## Density of states near the Fermi level and surface energy of films that contain tungsten

Using GPAW at the PBE level, the density of states near the Fermi level and surface energy were computed for 9 films that contain tungsten, and the table below reports them.

```
crystal       crystal structure    film  DOS within 0.2 eV of the Fermi level (states/eV per atom)  surface energy (J/m²)
NbW2(100)                I4/mmm   4.8 Å                                                       1.60                   3.61
ReW4(100)                  C2/m  19.4 Å                                                       0.78                   3.51
Ta2W(110)                P4/mmm   6.9 Å                                                       1.18                   2.74
NbWMo(001)                 Cmcm   4.6 Å                                                       1.14                   2.71
Nb3W(110)                 Fm-3m   4.6 Å                                                       1.41                   2.38
WMoN2(100)                 Pnnm   9.9 Å                                                       0.46                   1.90
TiAl4W(010)                Amm2   3.9 Å                                                       0.85                   1.77
W2SiGe3(010)               Amm2   7.0 Å                                                       0.64                   1.75
VWO4(100)                  Cmmm   6.6 Å                                                       0.29                   0.74
```

Of the crystals in the table, NbW2(100) has the highest density of states near the Fermi level, at 1.60 states/eV per atom, and VWO4(100) the lowest density of states near the Fermi level, at 0.29 states/eV per atom. For most pairs of crystals in the table, the one whose density of states near the Fermi level is higher also has the higher surface energy. The comparison between Nb3W(110) and ReW4(100) departs from this pattern, since Nb3W(110) has the higher density of states near the Fermi level, 1.41 states/eV per atom against 0.78 states/eV per atom, while its surface energy is lower, 2.38 J/m² against 3.51 J/m². Averaged over the 3 crystals that contain niobium, the density of states near the Fermi level is 1.38 states/eV per atom. For the rest of the table the mean is 0.70 states/eV per atom.